This table collects the net spin moment per atom and density of states near the Fermi level of 16 crystals that contain iron. The values come from PBEsol+SOC calculations carried out in VASP. All structures had been relaxed with r2SCAN before these calculations.

| crystal | structure | net moment per atom (μB) | DOS within 0.2 eV of the Fermi level (states/eV per atom) |
|---|---|---|---|
| SrYFe2O5 | P4/mmm | 0.809 | 0.431 |
| Fe7Ni2 | P-31m | 2.166 | 0.941 |
| Fe3Ge | P6_3/mmc | 1.620 | 0.655 |
| Fe2RuSn | F-43m | 1.305 | 0.674 |
| FeSn | P6/mmm | 0.971 | 0.836 |
| Fe2PtSn | F-43m | 1.351 | 0.608 |
| Fe2NiSn | F-43m | 1.281 | 0.774 |
| SrLaFe2O5 | P4/mmm | 0.835 | 0.453 |
| TlFeAg2S4 | I-4 | 0.536 | 0.424 |
| Ba2Fe2Se2OF2 | I4/mmm | 0.890 | 0.353 |
| Ba2Fe2Se2Br2O | I4/mmm | 0.870 | 0.525 |
| Sc2Zn4FeGe2 | I4/mmm | 0.203 | 0.454 |
| CaFeSbF | P4/nmm | 0.626 | 0.291 |
| MnFe7 | Fm-3m | 2.698 | 1.260 |
| Fe2IrSn | F-43m | 1.315 | 0.638 |
| Fe2NiPt5 | I4/mmm | 1.103 | 1.056 |

Of all entries, MnFe7 has the highest density of states near the Fermi level, at 1.260 states/eV per atom. CaFeSbF has the lowest, at 0.291 states/eV per atom. The density of states near the Fermi level and the net spin moment per atom broadly increase together across the table. Compare FeSn and Fe2PtSn. The density of states near the Fermi level is higher for FeSn (0.836 states/eV per atom) than for Fe2PtSn (0.608 states/eV per atom), while the net spin moment per atom is smaller for FeSn (0.971 μB) than for Fe2PtSn (1.351 μB). Averaged over the 3 crystals that contain nickel, the density of states near the Fermi level is 0.924 states/eV per atom. The remaining crystals average 0.585 states/eV per atom.